The following values of volume per atom and density were obtained from PBE calculations in VASP for 14 crystals that contain strontium.

```
crystal	structure	volume per atom (Å³)	density (g/cm³)
SrRuO3	I4/mcm	12.434	6.322
BaSrTi2O6	Pm	12.916	5.357
BaSrCoNiO5	Pmmm	13.062	5.969
Sr2ZrHfO6	P4/m	14.096	6.372
BaSr2Sn3O9	Cmmm	14.129	6.367
Sr2ZrSnO6	Fm-3m	14.199	5.627
Sr2SnPbO6	I4/m	14.569	6.806
BaSrZr2O6	I4mm	14.873	5.620
SrCo2Ge2	I4/mmm	17.843	6.529
Sr2ZnN2	I4/mmm	19.424	4.593
SrTiGa2Pt2	Imm2	20.067	9.173
SrTiNi2Sb2	R3m	21.703	6.330
SrP2	I4/mmm	25.440	3.254
CsSrI2Cl	Pm	48.525	3.489
```

Of all crystals listed, SrTiGa2Pt2 has the highest density (9.173 g/cm³), while SrP2 has the lowest (3.254 g/cm³). Knowing the volume per atom of a crystal in this table gives no clear indication of its density. Density equals the mean atomic mass over the volume per atom. If the mass is given in u and the volume in Å³, the quotient times 1.6605 is the density in g/cm³. The mean density is 6.953 g/cm³ for the 3 crystals that contain titanium and 5.541 g/cm³ for the others.